Volume per atom and lattice parameter c across a set of crystals of space group Fmmm that contain boron

Listed below are volume per atom and lattice parameter c of 8 crystals of space group Fmmm that contain boron. Every value was calculated with PBE using Quantum ESPRESSO.

| crystal | volume per atom (Å³) | c (Å) |
|---|---|---|
| TaReB | 12.573 | 7.95 |
| NbReB | 12.565 | 8.01 |
| ReWB | 12.022 | 7.85 |
| TiReB | 11.783 | 7.95 |
| FePtB | 11.067 | 7.89 |
| FeMoB | 10.849 | 7.65 |
| FeNiB | 8.918 | 7.21 |
| FeCoB | 8.853 | 7.18 |

Crystals with a larger lattice parameter c mostly have a larger volume per atom as well, though not without exceptions. Compare NbReB with TaReB: NbReB has the larger lattice parameter c, 8.01 Å against 7.95 Å, and still its volume per atom (12.565 Å³) is smaller than that of TaReB (12.573 Å³).

The 4 crystals that contain rhenium have a mean volume per atom of 12.236 Å³, the others one of 9.922 Å³. With 12.573 Å³, TaReB has the largest volume per atom in the table, while FeCoB has the smallest, 8.853 Å³.